### Minimum optical phonon frequency and lattice parameter a of crystals of space group Fm-3m that contain oxygen

Calculations with rigid-ion Morse in LAMMPS were performed for 15 crystals of space group Fm-3m that contain oxygen, and the resulting minimum optical phonon frequency and lattice parameter a are collected in the table below.

```
crystal	min. optical phonon at Γ (cm⁻¹)	a (Å)
Ba2TiSnO6	125	8.123
BaSrZr2O6	-68	8.356
Ba2ZrTiO6	121	8.185
Ca6GeO8	140	9.418
SrCaTi2O6	-96	7.773
Sr2ZrSnO6	-119	8.226
BaCaTi2O6	45	7.864
Ca2ZrSnO6	-210	8.139
Ba2TiSiO6	123	7.841
Sr2TiSnO6	26	7.986
BaSrTi2O6	132	7.929
Ba2SiGeO6	-64	7.756
Ba6GeO8	56	10.666
SrCaSn2O6	-165	8.084
Ca2TiSnO6	-190	7.859
```

- No consistent connection is found between the minimum optical phonon frequency and the lattice parameter a of the crystals listed.
- Along Ca2TiSnO6 7.859 Å, Sr2TiSnO6 7.986 Å, Ba2TiSnO6 8.123 Å, where only one element moves down its group, each step is accompanied by a rise in the lattice parameter a.
- In this set, the lattice parameter a is largest for Ba6GeO8 and smallest for Ba2SiGeO6, with values of 10.666 Å and 7.756 Å.
- Taken together, the 3 crystals that contain germanium give a mean lattice parameter a of 9.280 Å, the remaining ones a mean of 8.030 Å.

Negative values in the phonon table denote imaginary frequencies. Such frequencies indicate that the structure is not stable in this form.